**Maximum atomic spin moment and maximum gap near the Fermi level across a set of point defects in crystals that contain sulfur**

None of the values in this table are measured. The maximum atomic spin moment and maximum gap near the Fermi level of these 9 point defects in crystals that contain sulfur come from HSE06 calculations carried out in VASP. Keep in mind that the structures were not relaxed with the same method: the relaxation was done with r2SCAN+rVV10.

<table>
<tr><th>crystal</th><th>crystal structure</th><th>defect</th><th>max. spin moment of an atom (μB)</th><th>max. gap near the Fermi level (eV)</th></tr>
<tr><td>ZrS2</td><td>CdI2 type</td><td>Ge-doped, cell of 27 atoms</td><td>0.59</td><td>0.532</td></tr>
<tr><td>WMo3Te5S3</td><td>Cm</td><td>F-doped, cell of 24 atoms</td><td>0.94</td><td>0.639</td></tr>
<tr><td>HfS2</td><td>CdI2 type</td><td>Au-doped, cell of 27 atoms</td><td>0.20</td><td>0.961</td></tr>
<tr><td>SnS2</td><td>P6_3mc</td><td>B-doped, cell of 24 atoms</td><td>0.23</td><td>0.591</td></tr>
<tr><td>SnPS3</td><td>R-3</td><td>Ga-doped, cell of 30 atoms</td><td>0.32</td><td>0.642</td></tr>
<tr><td>WSeS</td><td>P-6m2</td><td>W-on-S antisite, cell of 24 atoms</td><td>1.84</td><td>0.702</td></tr>
<tr><td>SiS2</td><td>Ibam</td><td>Bi-doped, cell of 48 atoms</td><td>0.29</td><td>2.413</td></tr>
<tr><td>Sb2S3</td><td>Pnma</td><td>Cu-doped, cell of 40 atoms</td><td>0.52</td><td>0.838</td></tr>
<tr><td>Mn2Ga2S5</td><td>P-3m1</td><td>H interstitial, cell of 37 atoms</td><td>4.50</td><td>1.075</td></tr>
</table>

The maximum gap near the Fermi level runs from 0.532 eV for Ge-doped ZrS2 up to 2.413 eV for Bi-doped SiS2. In this table there is no clear relation between maximum atomic spin moment and maximum gap near the Fermi level.